### Summary of minimum direct gap, density and effective electron mass for crystals that contain oxygen

This memo collects calculated minimum direct gap, density and effective electron mass for 10 crystals that contain oxygen. The calculations were run with PBEsol in VASP.

| crystal | structure | minimum direct gap (eV) | density (g/cm³) | electron mass (mₑ) |
|---|---|---|---|---|
| NaAlSiO4 | P6_3 | 4.15 | 2.40 | 0.5 |
| LaAlO3 | Imma | 3.78 | 6.58 | 0.6 |
| Zr3PbO4F6 | Fm-3m | 3.46 | 6.76 | 1.1 |
| Sc3Zn2AlO8 | R-3m | 3.20 | 4.44 | 0.4 |
| Zr2HfTiO8 | Cm | 3.07 | 5.55 | 0.9 |
| Hf3GeO8 | Amm2 | 2.54 | 9.57 | 0.6 |
| Ca2TiPbO6 | Fm-3m | 2.27 | 5.53 | 0.4 |
| Mg2Zn3O5 | Cm | 1.49 | 4.55 | 0.2 |
| Li3BiO4 | I-42m | 1.39 | 5.11 | 0.5 |
| Ca2In2O5 | Ima2 | 1.00 | 5.10 | 0.3 |

Of the crystals in the table, Hf3GeO8 has the highest density, at 9.57 g/cm³, and NaAlSiO4 has the lowest, at 2.40 g/cm³. The density and the effective electron mass mostly move in the same direction. A crystal with a higher density usually also has a larger effective electron mass. Compare Ca2In2O5 and NaAlSiO4: the density is higher for Ca2In2O5 (5.10 g/cm³ as opposed to 2.40 g/cm³), yet the effective electron mass of Ca2In2O5 is smaller, at 0.3 mₑ against 0.5 mₑ. The density of Zr2HfTiO8 (5.55 g/cm³) is close to that of Ca2TiPbO6 (5.53 g/cm³), but the effective electron mass is clearly different, at 0.9 mₑ against 0.4 mₑ.